Each of the 12 films that contain antimony below appears with its minimum direct gap and ionisation energy. The values come from calculations with r2SCAN in VASP 6.6.1. The crystal structures rest on a relaxation with PBEsol, carried out before the present calculations.

```
crystal             crystal structure                    film  minimum direct gap (eV)  ionisation energy (eV)
Ga5SbAs4(11-20)                   R3m                   4.1 Å                      1.9                     5.3
Al3SbAsP(010)                      Cm                   8.2 Å                      1.5                     5.6
AlSb(110)                 zinc blende                  10.9 Å                      1.4                     5.1
LiSbTe2(10-10)                  P-3m1                   7.4 Å                      1.2                     5.2
B2SbAs(11-20)                     R3m                   7.1 Å                      1.1                     5.1
AlBSbAs(11-20)                    R3m                   7.7 Å                      1.0                     5.2
In2SbAs(110)                        –  9 Å, As at the surface                      0.9                     4.9
InSb(110)                 zinc blende                  13.8 Å                      0.9                     4.7
Sr2Zn2SbAsF2(100)                   –  8 Å, Sb at the surface                      0.8                     3.3
In3SbAsP(100)                    Imm2                  10.9 Å                      0.8                     4.9
Ga2In2SbAs3(11-20)                R3m                   6.4 Å                      0.8                     5.1
PtSb2(001)                       Pa-3                  12.9 Å                      0.3                     4.8
```

PtSb2(001) has the smallest minimum direct gap of the set and Ga5SbAs4(11-20) the largest, with 0.3 eV and 1.9 eV. The table shows a tendency for the ionisation energy to increase along with the minimum direct gap. Compare AlSb(110) with AlBSbAs(11-20): the minimum direct gap of AlSb(110), 1.4 eV, exceeds that of AlBSbAs(11-20), 1.0 eV, yet the ionisation energy of AlSb(110), 5.1 eV, is lower than the 5.2 eV of AlBSbAs(11-20). The comparison of In2SbAs(110) with Ga2In2SbAs3(11-20) gives a further counterexample. Here In2SbAs(110) has the larger minimum direct gap (0.9 eV against 0.8 eV), and its ionisation energy nonetheless is lower (4.9 eV against 5.1 eV).